Crystals that contain oxygen: calculated minimum direct gap and formation energy

This table contains 18 crystals that contain oxygen. Their minimum direct gap and formation energy were computed in SIESTA 5.4.2 with vdW-DF.

| crystal | structure | minimum direct gap (eV) | formation energy (eV/atom) |
|---|---|---|---|
| SiO2 | I4_1/amd | 6.1 | −2.51 |
| SiO2 | P3_221 | 6.0 | −2.72 |
| MgAl2O4 | Imma | 4.6 | −3.11 |
| ZrO2 | P4_2/nmc | 4.0 | −3.62 |
| SiGeO4 | C2 | 4.0 | −2.25 |
| NaReO4 | I4_1/amd | 3.8 | −2.09 |
| Ca2ZrO4 | I4/mmm | 3.4 | −3.46 |
| LaGaO3 | I4/mcm | 3.0 | −2.82 |
| Ba3WO6 | Fm-3m | 2.6 | −2.91 |
| Mg6ZnCdO8 | C2/m | 2.6 | −2.55 |
| Ba2SrTi2SnO9 | Cmmm | 2.3 | −3.05 |
| TiWO5 | Cc | 2.3 | −2.71 |
| Ba2SrHfTi2O9 | Cmmm | 2.2 | −3.51 |
| Ba2SrZrTi2O9 | Cmmm | 2.1 | −3.48 |
| ZrPb2O4 | I4/mmm | 2.0 | −2.31 |
| HfSiO4 | Cmmm | 1.9 | −3.15 |
| ZnO | P4_2/mnm | 1.1 | −1.67 |
| TiSiO4 | Cmmm | 1.1 | −3.03 |

The lowest formation energy was calculated for ZrO2 and the highest for ZnO, with values of −3.62 eV/atom and −1.67 eV/atom respectively. The values show no evident connection between the formation energy and the minimum direct gap. The mean formation energy is −3.35 eV/atom for the 3 crystals that contain strontium and −2.73 eV/atom for all others.

It should be kept in mind that the possibility of making all of these crystals is not shown by such calculations. Some of them exist only on paper.